Band gaps calculated for crystals of space group I-4m2

For 9 crystals of space group I-4m2 we calculated the band gaps with LDA, using Quantum ESPRESSO. The results are collected in the table below. The structures were not relaxed in this step but had already been optimised with r2SCAN. The mean atomic mass given in the table is derived from the composition alone and is not a result of the calculations.

```
crystal     mean atomic mass (u)  band gap (eV)
SiGeSn2O8                  38.84           1.67
KGaF4                      30.80           5.08
Zr2SiGeO8                  34.26           4.58
Sc3Ge2N3O4                 32.18           1.32
HfMoCN                     75.11           0.00
Si7Sn3                     55.27           0.00
TiWO4                      49.28           0.00
Hf2SiGeO8                  48.81           4.85
Ti2SiGeO8                  27.04           2.70
```

A larger band gap is, on the whole, accompanied by a lower mean atomic mass. This tendency is not without exceptions. Hf2SiGeO8 has a larger band gap than Sc3Ge2N3O4 (4.85 eV against 1.32 eV), yet its mean atomic mass is higher (48.81 u against 32.18 u).